Change in volume per atom and distance to the site's neighbours in a set of point defects in crystals that contain silicon

This entry holds the change in volume per atom and distance to the site's neighbours of 19 point defects in crystals that contain silicon, as calculated with CHGNet 0.3.0 in the chgnet package.

| crystal | crystal structure | defect | change in volume (%) | mean distance to neighbours (Å) |
|---|---|---|---|---|
| ZnIr2Si2 | P-3m1 | 16.7% Ge | 1.3 | 2.566 |
| Si2GeN4 | Pm | O-doped, cell of 28 atoms | -0.1 | 1.854 |
| SiGe | Amm2 | 6.25% Sb, +1.5% biaxial strain in the (10-10) plane | 1.7 | 2.642 |
| Si3Ge | P3m1 | Al-doped, cell of 48 atoms | 0.5 | 2.482 |
| SiGeO4 | P-42_1m | Al-doped, cell of 24 atoms | -0.6 | 1.897 |
| Co3NiSi8 | Pm-3m | 6.25% As | 1.2 | 2.391 |
| TiSi | Pnma | 6.25% Ta | 0.2 | 2.639 |
| TaSi4C5 | P3m1 | B-doped, cell of 40 atoms | 0.7 | 2.016 |
| Ni3PtSi4 | Pm | 8.33% Co, −1.2% biaxial strain in the (010) plane | -0.2 | 2.474 |
| NiPdSi2 | Pmm2 | 6.25% C | 0.2 | 2.592 |
| Hf3TiSi2C6 | P31m | B-doped, cell of 36 atoms | 1.8 | 2.068 |
| ZnAg2SiTe4 | I-4 | Bi-doped, cell of 40 atoms | 2.3 | 2.992 |
| CoNiSi | half-Heusler | Fe-doped, cell of 24 atoms | 0.2 | 2.306 |
| Si11Ge | P-4m2 | 9.09% B | -6.6 | 2.109 |
| Si5Ge3 | Cm | 16.7% Al | 0.5 | 2.501 |
| Si7Sn | P-4m2 | P-doped, cell of 32 atoms | -0.4 | 2.363 |
| Si5Ge2Sn | R3m | In-doped, cell of 32 atoms | -0.2 | 2.566 |
| ZrHfSi2O8 | I-4m2 | 25% Sb | 7.6 | 2.009 |
| Si3SnC4 | R3m | P-doped, −0.5% biaxial strain in the (111) plane, cell of 32 atoms | 1.7 | 2.241 |

Bi-doped ZnAg2SiTe4 has the largest distance to the site's neighbours here, at 2.992 Å, and O-doped Si2GeN4 the smallest, at 1.854 Å. There is no clear link between distance to the site's neighbours and change in volume per atom in this set.